In this example, VASP 6.6.1 and mTASK were used to calculate the minimum direct gaps for 12 crystals of two elements, and the results are collected in the table below. These calculations start from structures that had already been relaxed with HSE06. The mean atomic mass in the table is not a calculated result. It follows directly from the chemical formula.

| crystal | structure | mean atomic mass (u) | minimum direct gap (eV) |
|---|---|---|---|
| LiO | P4_2/mnm | 11.5 | 6.0 |
| NaO | P4_2/mnm | 19.5 | 5.4 |
| MgF2 | rutile | 20.8 | 11.8 |
| KO | P4_2/mnm | 27.5 | 5.2 |
| SiGe | P6_3mc | 50.4 | 1.7 |
| YN | rock salt | 51.5 | 1.7 |
| Zn3P2 | P4_2/nmc | 51.6 | 1.1 |
| MgSe | zinc blende | 51.6 | 5.7 |
| In2O3 | R-3c | 55.5 | 2.7 |
| In2S3 | R-3c | 65.2 | 2.1 |
| SiSn | P6_3mc | 73.4 | 1.2 |
| PbSe | rock salt | 143.1 | 1.5 |

As a general pattern, the minimum direct gap tends to be smaller where the mean atomic mass is higher. Some crystals may not follow it. Exceptions do occur, such as MgSe compared with SiGe. With 51.6 u against 50.4 u, MgSe has the higher mean atomic mass, but its minimum direct gap (5.7 eV) is larger than that of SiGe (1.7 eV).